The following table covers 11 crystals of space group P-6c2 that contain oxygen and gives their lattice parameter c, formation energy, band gap on the k-point mesh and maximum atomic spin moment as calculated with PBE+U in VASP. Gaps under 0.1 eV are given as zero.

| crystal | c (Å) | formation energy (eV/atom) | gap on the k-point mesh (eV) | max. spin moment of an atom (μB) |
|---|---|---|---|---|
| EuSi4O9 | 9.49 | -3.26 | 2.63 | 6.7 |
| KVSi3O9 | 9.69 | -2.91 | 1.68 | 0.0 |
| RbVSi3O9 | 9.69 | -2.91 | 1.64 | 0.0 |
| EuSi3GeO9 | 9.70 | -3.05 | 2.05 | 6.7 |
| SrMnSi3O9 | 9.78 | -2.99 | 2.10 | 3.0 |
| RbVMn3O9 | 9.90 | -1.76 | 0.13 | 3.2 |
| RbVGe3O9 | 10.03 | -2.16 | 1.79 | 0.0 |
| RbTaMn3O9 | 10.09 | -2.06 | 0.44 | 3.1 |
| BaVGe3O9 | 10.22 | -2.42 | 1.76 | 1.0 |
| BaCr4O9 | 10.40 | -2.18 | 0.00 | 3.0 |
| RbVSn3O9 | 10.63 | -1.95 | 1.60 | 0.0 |

A higher formation energy usually goes with a smaller band gap on the k-point mesh in this set. The trend fails for RbVGe3O9 against RbVSi3O9: RbVGe3O9 leads in formation energy (-2.16 eV/atom against -2.91 eV/atom), but its band gap on the k-point mesh is larger (1.79 eV against 1.64 eV).

EuSi4O9 has the largest band gap on the k-point mesh in the table, at 2.63 eV, and BaCr4O9 the smallest, at 0.00 eV. Crystals that contain silicon, 5 in all, average 2.02 eV in band gap on the k-point mesh, against 0.95 eV for the remainder. Within one group the band gap on the k-point mesh changes direction along the series RbVSi3O9 1.64 eV, RbVGe3O9 1.79 eV, RbVSn3O9 1.60 eV.